# Density and mean nearest-neighbour distance across crystals of space group P2/m

The rows hold 18 crystals of space group P2/m. Their density and mean nearest-neighbour distance are calculated values, obtained with PBE in VASP 6.6.1. The mean atomic mass is not a calculated result. It follows from the formula.

```
crystal,density (g/cm³),mean atomic mass (u),mean nearest-neighbour distance (Å)
SiSn3O8,6.21,42.7,1.959
TaW3,18.35,183.1,2.774
Zr2NbSnTe8,6.15,117.9,2.862
HfCd4SnO8,7.77,62.5,2.153
YSc2Al3N6,4.27,28.7,2.061
Na2LiBi3S6,5.30,72.7,2.739
Ta12AlAgPt2,15.88,168.5,2.664
Hf2TiCrN4,10.19,64.1,2.171
MgSnPb4S6,6.38,97.0,2.844
W3MoSi8,8.84,72.7,2.608
AlCu5,7.67,57.5,2.568
NaLiNi2O4,4.66,26.4,2.007
Zn4Te2SeS,6.22,78.5,2.694
Li5NCl2,1.76,15.0,2.170
TaSbS5,3.55,66.1,2.420
Nb12AlAgPt2,9.70,102.5,2.659
Rb2Cd8As3P3,5.31,86.7,2.766
GeSnSb4Se8,5.99,93.6,2.712
```

At the top for mean nearest-neighbour distance stands Zr2NbSnTe8, with 2.862 Å. At the bottom stands SiSn3O8, with 1.959 Å. Sort the rows by mean nearest-neighbour distance, and the mean atomic mass mostly rises along with it. One exception is Na2LiBi3S6. Its mean nearest-neighbour distance is larger than that of Nb12AlAgPt2, 2.739 Å against 2.659 Å. Yet its mean atomic mass is lower, 72.7 u against 102.5 u. The mean nearest-neighbour distance of TaW3 is 2.774 Å, that of Rb2Cd8As3P3 is 2.766 Å, nearly the same. The mean atomic mass is 183.1 u for TaW3 but 86.7 u for Rb2Cd8As3P3.